# Calculated values of surface energy, density of states near the Fermi level and mean nearest-neighbour distance for films with (10-10) faces

The table below gives the surface energy, density of states near the Fermi level and mean nearest-neighbour distance for 10 films with (10-10) faces. All values were obtained from PBE calculations carried out in GPAW.

| crystal | crystal structure | film | surface energy (J/m²) | DOS within 0.2 eV of the Fermi level (states/eV per atom) | mean nearest-neighbour distance (Å) |
|---|---|---|---|---|---|
| HfTi2C3(10-10) | P-3m1 | 10.9 Å | 3.959 | 0.481 | 2.1093 |
| HfTa2C3(10-10) | P-3m1 | 5.5 Å | 3.716 | 0.540 | 2.0478 |
| Nb2C(10-10) | CdI2 type | 10.9 Å | 3.048 | 0.696 | 2.1584 |
| SiC(10-10) | NiAs type | 7.5 Å | 2.916 | 0.441 | 1.9974 |
| NbVC2(10-10) | R-3m | 3.6 Å | 2.576 | 0.583 | 2.0361 |
| RbC8(10-10) | P6/mmm | 8.6 Å | 2.485 | 0.469 | 1.6076 |
| Pt2Ge(10-10) | P-62m | 11.9 Å | 1.242 | 0.320 | 2.5008 |
| PdTe2(10-10) | CdI2 type | 17.7 Å | 0.381 | 0.433 | 2.6864 |
| GaSe(10-10) | NiAs type | 13.1 Å | 0.308 | 0.355 | 2.7092 |
| K(10-10) | P6_3/mmc | 8.2 Å | 0.117 | 0.917 | 4.6141 |

We find no evident connection between the density of states near the Fermi level and the surface energy for this set of crystals. The highest density of states near the Fermi level in the table belongs to K(10-10) (0.917 states/eV per atom) and the lowest density of states near the Fermi level to Pt2Ge(10-10) (0.320 states/eV per atom). Although the density of states near the Fermi level is almost identical for SiC(10-10) (0.441 states/eV per atom) and PdTe2(10-10) (0.433 states/eV per atom), the surface energy differs markedly, at 2.916 J/m² and 0.381 J/m², respectively.